# Computed band gaps for crystals of space group F-43m

Calculations with WC in Elk gave the band gaps listed here for 7 crystals of space group F-43m. Structural relaxation had been done separately, with r2SCAN. The mean atomic mass came from the formula, not from the calculations. Whether all of these crystals can be made was not settled by the calculations, and some are known only on paper.

```
crystal	mean atomic mass (u)	band gap (eV)
TiAl2Ru	50.73	0.5
LiZnAuSn	97.00	0.0
Ni2AuBi	130.83	0.0
BaSrZnWO6	57.02	3.0
BaSrTaAlO6	52.89	3.6
ZrAl2Ru	61.56	0.3
Ni2AuSn	108.27	0.0
```

On the whole, the band gap fell as the mean atomic mass rose, though not in every case. BaSrZnWO6 and TiAl2Ru went against this. BaSrZnWO6 had the higher mean atomic mass, 57.02 u against 50.73 u, but its band gap, 3.0 eV, was larger than the 0.5 eV of TiAl2Ru. The mean band gap was 0.0 eV for the 3 crystals that contain gold, against 1.9 eV for the rest.